The table below lists the formation energy, lattice parameter a and density of 12 crystals of space group Fm-3m that contain platinum. All values were calculated with PBE in Quantum ESPRESSO.

<table>
<tr><th>crystal</th><th>formation energy (eV/atom)</th><th>a (Å)</th><th>density (g/cm³)</th></tr>
<tr><td>K2PtI6</td><td>-0.89</td><td>11.3781</td><td>4.67</td></tr>
<tr><td>Cs2PtCl6</td><td>-1.33</td><td>10.5834</td><td>3.77</td></tr>
<tr><td>Co21Pt2B6</td><td>-0.14</td><td>10.5057</td><td>9.70</td></tr>
<tr><td>Cs2AuPtF6</td><td>-1.70</td><td>9.2249</td><td>6.53</td></tr>
<tr><td>Cs2AuPtH6</td><td>-0.18</td><td>8.7812</td><td>6.51</td></tr>
<tr><td>K2PtH6</td><td>-0.41</td><td>8.1897</td><td>3.38</td></tr>
<tr><td>Pt7Sb</td><td>-0.09</td><td>8.0397</td><td>19.01</td></tr>
<tr><td>CuPt7</td><td>-0.07</td><td>7.8575</td><td>19.57</td></tr>
<tr><td>LiPt7</td><td>-0.26</td><td>7.8435</td><td>18.89</td></tr>
<tr><td>MnFePt6</td><td>-0.29</td><td>7.8294</td><td>17.73</td></tr>
<tr><td>FeNi6Pt</td><td>-0.08</td><td>7.2102</td><td>10.69</td></tr>
<tr><td>Ni7Pt</td><td>-0.03</td><td>7.1831</td><td>10.86</td></tr>
</table>

No crystal here exceeds Ni7Pt in formation energy, which reaches -0.03 eV/atom, and none falls below Cs2AuPtF6, which comes to -1.70 eV/atom. The formation energy and the lattice parameter a move mostly in opposite directions: a higher formation energy usually goes with a smaller lattice parameter a.

Co21Pt2B6 and K2PtH6 go against this tendency: Co21Pt2B6 has the higher formation energy (-0.14 eV/atom against -0.41 eV/atom), yet its lattice parameter a is larger, 10.5057 Å against 8.1897 Å. A further exception is Pt7Sb: its formation energy of -0.09 eV/atom is higher than that of MnFePt6 (-0.29 eV/atom), yet its lattice parameter a of 8.0397 Å is larger than that of MnFePt6, which is 7.8294 Å.